Table of volume per atom and density for crystals that contain iron

For 10 crystals that contain iron, I computed the volume per atom and density with SevenNet at the SevenNet-0 level, and the results are collected in the following table. The mean atomic mass is fixed by the formula of each crystal and is therefore not a calculated result.

| crystal | volume per atom (Å³) | density (g/cm³) | mean atomic mass (u) |
|---|---|---|---|
| La2FeMoSn2 (P-4m2) | 25.5 | 7.2 | 111.17 |
| CaMnFeP2 (I-4m2) | 14.7 | 4.8 | 42.56 |
| MnIn4FeO8 (F-43m) | 13.6 | 6.1 | 49.86 |
| In2FeO4 (spinel) | 13.5 | 6.2 | 49.93 |
| GaFeF5 (Immm) | 13.3 | 3.9 | 31.51 |
| Fe2CoNi (P4/mmm) | 11.4 | 8.4 | 57.33 |
| Fe2CoNi (R-3m) | 11.3 | 8.4 | 57.33 |
| FeNi (Fmmm) | 11.3 | 8.4 | 57.27 |
| Fe2Co3Ni3 (P-4m2) | 11.1 | 8.7 | 58.07 |
| FeCoB2 (Pmn2_1) | 7.8 | 7.2 | 34.10 |

As a tendency, the mean atomic mass and the density rise together: the crystals whose mean atomic mass is higher are mostly those whose density is higher. Compared with Fe2CoNi (P4/mmm), La2FeMoSn2 has a higher mean atomic mass, 111.17 u against 57.33 u. Its density, however, is lower: 7.2 g/cm³ for La2FeMoSn2 and 8.4 g/cm³ for Fe2CoNi (P4/mmm).

La2FeMoSn2 is the less dense of the two even though its atoms are heavier. The reason is that they take up more room, with a volume per atom of 25.5 Å³ against 11.4 Å³ for Fe2CoNi (P4/mmm). The mean density is 8.5 g/cm³ for the 4 crystals that contain nickel and 5.9 g/cm³ for the others.